### Results for crystals that contain lead: Young's modulus, bulk modulus and mean nearest-neighbour distance

Values of Young's modulus, bulk modulus and mean nearest-neighbour distance were calculated for 17 crystals that contain lead using MACE-MPA-0 in MACE and are tabulated here. No calculation is needed for the mean atomic mass, which is fixed by the formula.

```
crystal,Young's modulus (GPa),mean atomic mass (u),bulk modulus (GPa),mean nearest-neighbour distance (Å)
ZrSiPb2O6 (Amm2),91.6,63,81,1.925
Li6PbO5 (I4mm),110.4,27,84,1.987
TiSnPb2O6 (Pmm2),86.8,68,73,2.068
Si2GePb2C3 (Fmm2),94.2,72,110,2.080
LiOsPb2O6 (Fm-3m),68.9,71,76,2.112
BaAu2PbO4 (C2/m),37.2,100,46,2.123
HfRuPb2O6 (C2/m),152.9,79,159,2.145
LaTaPb2O6 (C2/m),98.1,83,105,2.156
SrSn2PbO6 (Amm2),183.0,63,123,2.174
GePb4C3 (P-43m),68.5,117,66,2.405
Si8GeSn2Pb (Cm),77.3,62,68,2.444
SrPbO2 (P4/mmm),104.0,82,85,2.596
Y4Al2Si4SnPb (P-1),96.5,71,70,2.771
In3Ru2Pb (Pmna),106.1,126,87,2.793
GeSn3Pb4 (Cm),21.3,157,30,2.810
Sn2Pb2Te2SeS (Pm),36.7,127,29,3.009
LaPbBi2 (P4/mmm),22.5,191,50,3.498
```

There is a positive tendency: where the mean atomic mass is higher, the mean nearest-neighbour distance is usually larger. The tendency does not hold for Si2GePb2C3 and Si8GeSn2Pb. Although Si2GePb2C3 has a higher mean atomic mass (72 u against 62 u), its mean nearest-neighbour distance is smaller (2.080 Å against 2.444 Å). A further case concerns BaAu2PbO4 and Y4Al2Si4SnPb. Here BaAu2PbO4 has the higher mean atomic mass, 100 u against 71 u for Y4Al2Si4SnPb, and its mean nearest-neighbour distance (2.123 Å) is still smaller than that of Y4Al2Si4SnPb (2.771 Å). The mean atomic mass is almost equal for Si2GePb2C3 and Y4Al2Si4SnPb, at 72 u and 71 u. Their mean nearest-neighbour distance differs clearly, with 2.080 Å against 2.771 Å. At 3.498 Å, the mean nearest-neighbour distance of LaPbBi2 is the largest in the set. The mean nearest-neighbour distance of ZrSiPb2O6, 1.925 Å, is the smallest.